### Crystals of space group P3m1: lattice parameter a and density of states at the Fermi level

The lattice parameter a and density of states at the Fermi level were calculated for 9 crystals of space group P3m1. The method is PBE+D3(BJ). The program is VASP.

| crystal | a (Å) | DOS at the Fermi level (states/eV per atom) |
|---|---|---|
| AlIn2Te2S2 | 4.244 | 0.423 |
| PtTeSe | 3.922 | 0.353 |
| PtSeS | 3.676 | 0.143 |
| Ti2TeSe3 | 3.492 | 0.498 |
| CdSiS3 | 3.461 | 0.313 |
| Ti2TeSe2S | 3.439 | 0.517 |
| TaWTe2S2 | 3.393 | 0.783 |
| Re2TeSe3 | 3.326 | 0.804 |
| NbMoSe3S | 3.320 | 0.507 |

Crystals with a larger lattice parameter a mostly have a lower density of states at the Fermi level. One exception is AlIn2Te2S2. It has a larger lattice parameter a than PtSeS (4.244 Å against 3.676 Å), but a higher density of states at the Fermi level (0.423 states/eV per atom against 0.143 states/eV per atom). Mean density of states at the Fermi level of the 6 crystals that contain tellurium: 0.563 states/eV per atom. Mean density of states at the Fermi level of the others: 0.321 states/eV per atom. The lattice parameter a of Re2TeSe3 is 3.326 Å, that of NbMoSe3S is 3.320 Å. These are almost equal. The density of states at the Fermi level, however, is 0.804 states/eV per atom for Re2TeSe3 and 0.507 states/eV per atom for NbMoSe3S.

Some of these crystals exist only on paper. Calculations of this kind do not show which ones can be made.